We calculated the minimum direct gap, electron affinity and ionisation energy of 6 films with (11-20) faces with PBEsol+D3(BJ), using PySCF, and list them in the table. All structures had been relaxed with PBEsol before the properties were calculated with a different method.

```
crystal,crystal structure,film,minimum direct gap (eV),electron affinity (eV),ionisation energy (eV)
Al2AsP(11-20),R3m,13.8 Å,1.2,4.61,5.401
HgPbTeS(11-20),R3m,9.6 Å,1.3,3.69,4.970
Al2In3As2P3(11-20),R3m,8.2 Å,1.5,4.17,5.410
HgCdTe2(11-20),P3m1,9.2 Å,1.3,3.80,5.144
Cd2AsCl(11-20),P3m1,8.9 Å,0.7,4.41,5.100
Al3In2P5(11-20),R3m,4.0 Å,2.2,3.82,5.854
```

Crystals with a higher ionisation energy tend to have a larger minimum direct gap as well. One exception is Al2AsP(11-20), which has a higher ionisation energy than HgPbTeS(11-20) (5.401 eV against 4.970 eV) but a smaller minimum direct gap (1.2 eV against 1.3 eV).